This table covers 6 crystals of 5 elements. Their volume per atom and band gap were calculated in VASP at the LDA level. As is usual for LDA, the calculated band gaps are likely smaller than measured ones. Densities from LDA are usually slightly too high, since its volumes are slightly smaller than measured.

```
crystal               volume per atom (Å³)  band gap (eV)
LaY2ScSi4O14 (C2)                    12.59           4.68
KCdCO3F (P-6m2)                      13.27           2.00
Ba3VGa3Si2O14 (P321)                 13.41           1.94
YNbSiGeSe8 (I-4m2)                   24.69           0.00
AlGa3AsPN2 (Cm)                      15.34           0.00
AlIn4SbAsP3 (Pm)                     26.01           0.00
```

Broadly, a larger band gap goes with a smaller volume per atom in this set. In this set, the volume per atom is largest for AlIn4SbAsP3 (26.01 Å³) and smallest for LaY2ScSi4O14 (12.59 Å³). Mean volume per atom: 13.09 Å³ for the 3 crystals that contain oxygen, 22.01 Å³ for the others.